**Calculated effective electron mass and mean nearest-neighbour distance of crystals of four elements**

Listed here are 11 crystals of four elements together with their effective electron mass and mean nearest-neighbour distance, each obtained from a PBEsol calculation in the unnamed code. Some of the crystals here exist only on paper, and calculations of this kind cannot show whether all of them can be made.

| crystal | structure | electron mass (mₑ) | mean nearest-neighbour distance (Å) |
|---|---|---|---|
| Ba2CaZr3O9 | P-3m1 | 0.49 | 2.2426 |
| HfTi2Pb3O9 | Cmmm | 0.71 | 2.0876 |
| MgZnGe2As4 | I-4 | 0.03 | 2.4593 |
| Cs3TlSn2Cl12 | P-4m2 | 0.52 | 2.7038 |
| ZrHf3Si4C8 | Cm | 0.62 | 1.9544 |
| Sc2AlGa3As6 | P31m | 0.08 | 2.4790 |
| Zn2Cd3Sn3O8 | C2 | 0.91 | 2.0490 |
| ZrTiGe2O6 | I4mm | 0.43 | 1.9449 |
| LaLuGa2O6 | R32 | 0.42 | 2.0269 |
| LuScAl2O6 | P2_1/c | 0.41 | 1.8483 |
| NaLiBi2O6 | R32 | 0.58 | 2.0809 |

For the crystals listed, the effective electron mass and the mean nearest-neighbour distance appear to be unrelated in any clear way. For the 7 crystals in the table that contain oxygen, the mean effective electron mass comes to 0.56 mₑ. The remaining crystals have a mean of 0.31 mₑ.